For 16 crystals that contain nickel, the following table gives the density of states near the Fermi level, volume per atom and maximum atomic spin moment as calculated with WC in GPAW 26.7.0. The mean atomic mass is included for reference and follows from the formula alone.

| crystal | structure | DOS within 0.2 eV of the Fermi level (states/eV per atom) | mean atomic mass (u) | volume per atom (Å³) | max. spin moment of an atom (μB) |
|---|---|---|---|---|---|
| CaNiO2 | P4/mmm | 0.58 | 33 | 11.2 | 0.33 |
| FeNi | P4/mmm | 0.65 | 57 | 10.9 | 2.52 |
| NbCo2Ni | P4/mmm | 0.66 | 67 | 11.8 | 0.39 |
| FeNi3 | Cu3Au type | 0.74 | 58 | 10.7 | 2.80 |
| FeNiAs | P-62m | 0.86 | 63 | 12.1 | 1.57 |
| FeNiPdPt | Pmmm | 0.88 | 104 | 13.2 | 3.08 |
| FeNiSb | P-62m | 0.90 | 79 | 14.6 | 2.06 |
| MnNi3 | Cu3Au type | 1.14 | 58 | 10.8 | 2.96 |
| FeNiPt2 | P4/mmm | 1.17 | 126 | 13.2 | 2.82 |
| VNiSi | half-Heusler | 1.33 | 46 | 13.4 | 0.73 |
| Fe3Ni | Cu3Au type | 1.41 | 57 | 10.7 | 1.82 |
| NiAg | P4/mmm | 1.46 | 83 | 13.6 | 0.29 |
| FeNi | CsCl type | 1.59 | 57 | 11.2 | 2.70 |
| Ni3Pt | Cu3Au type | 1.61 | 93 | 11.8 | 0.72 |
| Ni3Pd | Cu3Au type | 1.62 | 71 | 11.6 | 0.75 |
| Ni3Au | Cu3Au type | 1.67 | 93 | 12.3 | 0.56 |

Of all the crystals in the table, FeNiPdPt has the largest maximum atomic spin moment at 3.08 μB, while NiAg has the smallest maximum atomic spin moment at 0.29 μB. Sorting by volume per atom leaves the maximum atomic spin moment scattered without a clear pattern.